Calculation results for point defects in crystals that contain germanium, outward shift of the neighbours and maximum shift of a host atom

MACE was used with MACE-MPA-0 to calculate the outward shift of the neighbours and maximum shift of a host atom of 18 point defects in crystals that contain germanium. The table gives the results.

| crystal | crystal structure | defect | mean outward shift of neighbours (Å) | max. shift of a host atom (Å) |
|---|---|---|---|---|
| Si4Ge5Sn | Imm2 | Si vacancy (site 1 of 2), cell of 29 atoms | −0.546 | 2.106 |
| SiGe | Cm | Si vacancy (site 3 of 5), cell of 29 atoms | −0.293 | 0.487 |
| Si9Ge5 | Cm | Si vacancy (site 6 of 9), cell of 27 atoms | −0.288 | 0.344 |
| Hf3GeO8 | P-43m | O vacancy (4-fold site), cell of 23 atoms | −0.272 | 0.272 |
| SiGe3 | Cm | Si vacancy (site 3 of 3), cell of 35 atoms | −0.260 | 0.268 |
| Si2GeSn | P-4m2 | Si vacancy, +2.4% biaxial strain in the (001) plane, cell of 31 atoms | −0.243 | 0.456 |
| Si5Ge3 | Pmm2 | Si vacancy (site 5 of 5), cell of 31 atoms | −0.242 | 0.272 |
| Si5Ge7 | Cm | Ge vacancy (site 2 of 7), cell of 23 atoms | −0.226 | 0.364 |
| Mg3ZnSiGeO8 | P3m1 | O vacancy (site 3 of 4), cell of 27 atoms | −0.157 | 0.157 |
| Ti4Si3Ge | Fmmm | Ti vacancy (site 1 of 2), cell of 31 atoms | −0.072 | 0.223 |
| Mo3Si5Ge | Fmm2 | Si vacancy (next to 3 Ge, 5 Mo and 2 Si), cell of 26 atoms | −0.010 | 0.150 |
| Cr2GeC | P6_3/mmc | Ge vacancy, cell of 31 atoms | 0.008 | 0.018 |
| GeSn3O8 | Cmmm | Sn vacancy (site 1 of 2), cell of 47 atoms | 0.074 | 0.137 |
| HfSi4GeN8 | Pm | Ge-on-Si antisite (site 2 of 4), cell of 42 atoms | 0.089 | 0.107 |
| Ni2Pt2Si3Ge | Pm | Si vacancy (next to 4 Ni and 1 Pt), cell of 31 atoms | 0.099 | 0.160 |
| MgZnGe2O6 | R3 | Mg-on-Ge antisite (site 2 of 2), cell of 40 atoms | 0.119 | 0.203 |
| Zn2GeSnO6 | R3 | Zn-on-Ge antisite, cell of 40 atoms | 0.126 | 0.166 |
| HfTi2GeO8 | Cmm2 | Ti vacancy (site 2 of 2), cell of 23 atoms | 0.156 | 0.199 |

The outward shift of the neighbours tends to fall as the maximum shift of a host atom rises. It is mostly smaller where the maximum shift of a host atom is larger. Check the Ti vacancy in HfTi2GeO8 and the Ge vacancy in Cr2GeC for yourself. The Ti vacancy in HfTi2GeO8 has the larger maximum shift of a host atom (0.199 Å, against 0.018 Å for the Ge vacancy in Cr2GeC), yet its outward shift of the neighbours (0.156 Å) is larger than that of the Ge vacancy in Cr2GeC (0.008 Å). In outward shift of the neighbours, the Ti vacancy in HfTi2GeO8 leads the table with 0.156 Å. The Si vacancy in Si4Ge5Sn comes last with −0.546 Å.